The table below lists the band gap and effective hole mass of 13 crystals that contain oxygen, as calculated with SCAN in GPAW. The calculations start from structures that had already been relaxed at the PBE level.

```
crystal     structure  band gap (eV)  hole mass (mₑ)
YCoO3             R3c           1.34            2.29
Li2NbBiO6         R-3           1.57            2.12
Hf2SiGeO8        Immm           2.06            1.69
Ba2ZrTiO6       Fm-3m           2.73            1.21
HfSnO4           Cmmm           2.74            1.75
KAs4IO6        P6/mmm           2.77            1.10
SrZrTiPbO6       Pmm2           2.83            0.58
Mg2GeSnO6          R3           2.83            2.08
Sr2ZrTiO6       Fm-3m           2.89            1.27
Ca2ZrTiO6       Fm-3m           2.95            1.27
LiNbO3           R-3c           2.99            1.88
Sc2GaInO6          R3           3.58            1.84
NaCNO             R3m           4.82            2.57
```

No consistent relation between the band gap and the effective hole mass can be seen in these data.